**Substitution energy, maximum gap near the Fermi level and change in volume per atom in point defects in crystals that contain molybdenum**

The table below lists the substitution energy, maximum gap near the Fermi level and change in volume per atom of 7 point defects in crystals that contain molybdenum. I calculated all values with r2SCAN+D3(BJ)-ATM in the unnamed code.

```
crystal    crystal structure                                                              defect  substitution energy (eV)  max. gap near the Fermi level (eV)  change in volume (%)
Mo2Te3Se                P3m1                                          Bi-doped, cell of 24 atoms                      1.95                                0.42                 0.967
MoS2                     R3m                                           I-doped, cell of 48 atoms                      2.33                                0.81                 2.509
MoSeS                    R3m  Br-doped, −3% biaxial strain in the (0001) plane, cell of 36 atoms                      1.58                                1.14                 0.757
ZnMoO4                  P2/c                                          Ag-doped, cell of 24 atoms                      3.75                                1.22                 3.597
Sr2ZnMoO6               I4/m                                           W-doped, cell of 40 atoms                     -1.18                                2.59                 0.151
SrMoO4                I4_1/a                                          Ti-doped, cell of 24 atoms                      2.30                                3.01                 0.478
CaMoO4                I4_1/a                                          Ta-doped, cell of 48 atoms                     -0.04                                3.51                -0.027
```

Ag-doped ZnMoO4 has the largest change in volume per atom here (3.597 %), while Ta-doped CaMoO4 sits at the other end with -0.027 %. I see a general tendency for the substitution energy to be higher when the change in volume per atom is larger. It is a tendency, not a law. The rule does not hold for Bi-doped Mo2Te3Se compared with Ti-doped SrMoO4. Its change in volume per atom is larger (0.967 % versus 0.478 %), but its substitution energy is lower (1.95 eV versus 2.30 eV).

These are neutral defects, with energies counted for atoms exchanged with the pure elements.